Calculated values of the bulk modulus and elastic constant C13 are reported here for 19 crystals that contain zinc. All calculations were carried out in UPET at the PET-OMat-S level. No conclusion can be drawn from such calculations as to whether each of these crystals can be made, and some have been described only on paper.

| crystal | bulk modulus (GPa) | C13 (GPa) |
|---|---|---|
| Cs3K3ZnSe4 (P6_3mc) | 15.70 | 10.68 |
| Mg2Zn5CdTe8 (R3m) | 39.00 | 22.56 |
| MgZn3Te2Se2 (P3m1) | 44.31 | 25.34 |
| BaZn2B2 (I4/mmm) | 57.32 | 34.24 |
| BaZn3Ga (I4mm) | 42.41 | 34.89 |
| LuMgZn3In3 (P-4m2) | 49.22 | 36.06 |
| MgZn3CdS5 (R3m) | 60.98 | 38.18 |
| Li2ZnAg4Pb (R-3m) | 57.54 | 38.29 |
| Zn2GeSnAs4 (I-4) | 54.43 | 40.00 |
| La2ZnAu (P4/mmm) | 51.17 | 40.26 |
| ZnCuSeS (P3m1) | 66.93 | 45.47 |
| ZnCo4Pb (P-6m2) | 126.72 | 54.69 |
| Mg2ZnPd (P4/mmm) | 64.73 | 56.69 |
| YZnSi (P-62m) | 81.09 | 58.46 |
| Sc2ZnPb (P4/mmm) | 65.69 | 59.36 |
| ZnGeO3 (R-3) | 162.40 | 81.43 |
| Ti3Zn5 (P4/mmm) | 97.95 | 81.80 |
| MnZn2Au (P4/mmm) | 99.90 | 88.18 |
| ZnAu5 (R32) | 124.39 | 103.38 |

Crystals with a higher bulk modulus tend to have a higher elastic constant C13 as well. An exception is found in MgZn3CdS5 and La2ZnAu: the bulk modulus of MgZn3CdS5 is higher (60.98 GPa against 51.17 GPa), yet its elastic constant C13 is lower (38.18 GPa against 40.26 GPa).

The mean elastic constant C13 is 77.27 GPa for the 3 crystals that contain gold and 44.88 GPa for all others. Although ZnCo4Pb and ZnAu5 have almost equal bulk moduli (126.72 GPa and 124.39 GPa), their elastic constants C13 are clearly different, at 54.69 GPa and 103.38 GPa. For ZnAu5 an elastic constant C13 of 103.38 GPa was obtained, the highest in the set, and for Cs3K3ZnSe4 one of 10.68 GPa, the lowest.